**Density of states near the Fermi level and distance to the site's neighbours of point defects in crystals that contain silicon**

Below are 7 point defects in crystals that contain silicon, each with its density of states near the Fermi level and distance to the site's neighbours as calculated with PBEsol in the unnamed plane-wave code.

| crystal | crystal structure | defect | DOS within 0.4 eV of the Fermi level (states/eV per atom) | mean distance to neighbours (Å) |
|---|---|---|---|---|
| Si4GeC3 | Amm2 | As-doped, cell of 32 atoms | 0.11 | 2.26 |
| Si5Sn | P-3m1 | 10% P | 0.16 | 2.33 |
| NiSi | Pnma | Ga-doped, cell of 32 atoms | 0.26 | 2.47 |
| Ta2Si | I4/mcm | Mn-doped, cell of 24 atoms | 0.62 | 2.56 |
| CoNi3Si8 | Cmmm | 12.5% As | 0.29 | 2.59 |
| PtSi | Pnma | 12.5% Ag | 0.28 | 2.70 |
| TiTaSi2 | P-6m2 | Mo-doped, cell of 36 atoms | 0.51 | 2.77 |

Crystals with a higher density of states near the Fermi level mostly have a larger distance to the site's neighbours too. Mn-doped Ta2Si and PtSi with 12.5% Ag go against this. Mn-doped Ta2Si has the higher density of states near the Fermi level, 0.62 states/eV per atom to 0.28 states/eV per atom, while its distance to the site's neighbours of 2.56 Å is smaller than the 2.70 Å of PtSi with 12.5% Ag. The distance to the site's neighbours ranges from 2.26 Å for As-doped Si4GeC3 up to 2.77 Å for Mo-doped TiTaSi2.